Crystals that contain selenium, mean nearest-neighbour distance, density, effective electron mass and band gap

Listed below are the mean nearest-neighbour distance, density, effective electron mass and band gap of 10 crystals that contain selenium, as calculated with r2SCAN in VASP.

| crystal | structure | mean nearest-neighbour distance (Å) | density (g/cm³) | electron mass (mₑ) | band gap (eV) |
|---|---|---|---|---|---|
| AuIrSe2 | R-3m | 2.44 | 10.2 | 0.30 | 0.835 |
| Zn5Te2Se3 | Imm2 | 2.49 | 5.5 | 0.12 | 1.329 |
| MgZn2CdTe2Se2 | Cmm2 | 2.57 | 5.0 | 0.14 | 1.440 |
| La4SeS3O4 | Cm | 2.31 | 5.5 | 0.56 | 1.490 |
| Zn3Te2Se | Imm2 | 2.52 | 5.5 | 0.12 | 1.594 |
| Tl2SeBr6 | Fm-3m | 2.82 | 5.7 | 0.36 | 1.863 |
| Zn3Se2S | I-4m2 | 2.40 | 4.9 | 0.15 | 2.072 |
| Zn3BeSe4 | R3m | 2.37 | 5.1 | 0.15 | 2.293 |
| Mg4Ga2Ag2Se3S5 | P1 | 2.38 | 3.8 | 0.22 | 2.371 |
| Ba3SeS2 | P-3m1 | 3.24 | 4.5 | 0.44 | 2.451 |

The highest density in the table belongs to AuIrSe2, with 10.2 g/cm³, and the lowest to Mg4Ga2Ag2Se3S5, with 3.8 g/cm³. Crystals with a higher density mostly have a smaller band gap. This does not hold for Tl2SeBr6 and MgZn2CdTe2Se2. The density of Tl2SeBr6 is higher (5.7 g/cm³ against 5.0 g/cm³), but its band gap of 1.863 eV is larger than the 1.440 eV of MgZn2CdTe2Se2. A calculation of this kind doesn't tell us whether a crystal can be made. Some of the crystals listed here exist only on paper.